Comparing maximum zone-centre phonon frequency without LO shift, band gap and volume per atom across crystals that contain arsenic

The table below gives the maximum zone-centre phonon frequency without LO shift, band gap and volume per atom for 8 crystals that contain arsenic. All numbers come from revPBE calculations run in GPAW.

| crystal | structure | max. phonon at Γ, no LO shift (cm⁻¹) | band gap (eV) | volume per atom (Å³) |
|---|---|---|---|---|
| InAs | wurtzite | 198 | 0.000 | 30.10 |
| In2AsP | P-4m2 | 276 | 0.000 | 28.43 |
| Al2SbAs | P3m1 | 340 | 0.289 | 27.22 |
| GaInAs2 | P-4m2 | 225 | 0.000 | 27.21 |
| Al3As2P | Imm2 | 403 | 1.559 | 23.01 |
| Al2AsP | P-4m2 | 398 | 1.357 | 22.55 |
| InBAsP | R3m | 690 | 0.000 | 20.27 |
| MgBe2As2 | P-3m1 | 465 | 0.493 | 16.46 |

The columns for maximum zone-centre phonon frequency without LO shift and volume per atom show a trend. The volume per atom mostly decreases as the maximum zone-centre phonon frequency without LO shift increases. One exception can be seen when In2AsP is compared with GaInAs2. In2AsP has the higher maximum zone-centre phonon frequency without LO shift, 276 cm⁻¹ against 225 cm⁻¹. But its volume per atom is larger, 28.43 Å³ against 27.21 Å³. I split the table into two groups. The 4 crystals that contain phosphorus have a mean maximum zone-centre phonon frequency without LO shift of 442 cm⁻¹. For the rest, the mean is 307 cm⁻¹. The band gaps here come from revPBE. Such band gaps are usually smaller than the measured ones.